The table lists the calculated maximum zone-centre phonon frequency without LO shift, minimum optical phonon frequency, band gap and mean nearest-neighbour distance of 9 crystals that contain tellurium. All values were obtained with PBEsol in VASP 6.6.1.

```
crystal   structure  max. phonon at Γ, no LO shift (cm⁻¹)  min. optical phonon at Γ (cm⁻¹)  band gap (eV)  mean nearest-neighbour distance (Å)
NiTe      NiAs type                                   214                            102.0           0.00                                2.613
CaTe      NiAs type                                   251                             84.6           1.47                                3.164
GaTlTe2        R-3m                                   146                             54.4           0.00                                2.958
CdPb2Te3      P-3m1                                   119                             51.0           0.00                                3.115
Rb2PtTe2       Immm                                   184                             42.3           0.85                                3.028
Zn3BeTe4       P3m1                                   462                             33.8           1.55                                2.554
SnPbTe2      P4/nmm                                   103                             15.5           0.22                                3.152
Mg6Te5Se       Cmmm                                   220                            -34.2           0.52                                2.856
GeSnTeSe     P4/mmm                                   122                           -111.2           0.00                                2.951
```

Crystals with a higher maximum zone-centre phonon frequency without LO shift tend to have a larger band gap. NiTe and SnPbTe2 depart from this tendency. The maximum zone-centre phonon frequency without LO shift of NiTe is higher (214 cm⁻¹ against 103 cm⁻¹), but its band gap is smaller (0.00 eV against 0.22 eV). In the table of phonon frequencies, a negative value stands for an imaginary mode. Such a mode shows that the structure is unstable as given.